Calculated density and volume per atom of crystals of space group Pm

This table gives calculated density and volume per atom for 11 crystals of space group Pm. The method is PBEsol, and the program is the unnamed code.

| crystal | density (g/cm³) | volume per atom (Å³) |
|---|---|---|
| Y4AlGaIn4N10 | 7.0 | 12.517 |
| ZrSn2N4 | 5.6 | 16.317 |
| MgIn2SnN4 | 6.0 | 14.755 |
| PdPt7Si7Ge | 12.0 | 15.015 |
| ThY3P8 | 5.5 | 18.953 |
| NiPt2RuSi4 | 10.0 | 13.787 |
| AlGa2InSb4 | 5.3 | 30.151 |
| Si5Ge5SnC | 4.3 | 20.199 |
| Ni2PtRuSi4 | 8.4 | 13.033 |
| Al3Ga2InAs6 | 4.6 | 23.600 |
| GaIn3SbN3 | 6.8 | 17.527 |

There is a tendency for the volume per atom to be smaller in crystals whose density is higher. The tendency does not hold for PdPt7Si7Ge and Y4AlGaIn4N10. The density of PdPt7Si7Ge is higher (12.0 g/cm³ against 7.0 g/cm³), but its volume per atom is larger (15.015 Å³ against 12.517 Å³). For PdPt7Si7Ge the volume per atom is larger than for Y4AlGaIn4N10, but the mean atomic mass is larger still, 108.83 u against 52.58 u. Density being mean atomic mass over volume per atom, PdPt7Si7Ge ends up the denser crystal. The 3 crystals that contain platinum have a mean density of 10.1 g/cm³, the others one of 5.6 g/cm³. The density ranges from 4.3 g/cm³ for Si5Ge5SnC to 12.0 g/cm³ for PdPt7Si7Ge.